## Table of mean nearest-neighbour distance and surface energy: films with (001) faces

Below are 13 films with (001) faces. Their mean nearest-neighbour distance and surface energy come from PET-OMat-S calculations run in UPET.

\begin{tabular}{lrrrr}
\hline
crystal & crystal structure & film & mean nearest-neighbour distance (Å) & surface energy (J/m²) \\
\hline
Hf2TiC3(001) & Immm & 9.6 Å & 2.1626 & 3.11 \\
FeB(001) & Cmcm & 4.4 Å & 1.9417 & 3.09 \\
Co(001) & fcc & 19.1 Å & 2.4731 & 2.60 \\
Fe(001) & fcc & 3.4 Å & 2.4441 & 2.37 \\
TiSiGe(001) & P2/c & 6.1 Å & 2.5143 & 1.53 \\
CoGe(001) & P2\_13 & 6.9 Å & 2.3614 & 1.26 \\
NiPdSiGe(001) & P2\_1/m & 18.0 Å & 2.3693 & 1.07 \\
GeC(001) & rock salt & 10.8 Å & 2.1306 & 0.71 \\
GaRu2Bi(001) & P2\_1 & 10.1 Å & 2.5972 & 0.67 \\
KMnS2(001) & C2/c & 7.3 Å & 2.4429 & 0.52 \\
In(001) & I4/mmm & 15.7 Å & 3.3396 & 0.36 \\
CdSb4(001) & P2\_1/c & 18.1 Å & 2.8588 & 0.29 \\
GaSb(001) & Pa-3 & 3.8 Å & 2.6484 & 0.26 \\
\hline
\end{tabular}

- The surface energy and the mean nearest-neighbour distance tend to run against each other. A higher surface energy usually comes with a smaller mean nearest-neighbour distance.
- Compare Co(001) and GeC(001): the surface energy is 2.60 J/m² for Co(001) and 0.71 J/m² for GeC(001), while the mean nearest-neighbour distance is 2.4731 Å and 2.1306 Å. So here the higher surface energy goes with the larger mean nearest-neighbour distance.
- The mean nearest-neighbour distance is largest for In(001) (3.3396 Å) and smallest for FeB(001) (1.9417 Å).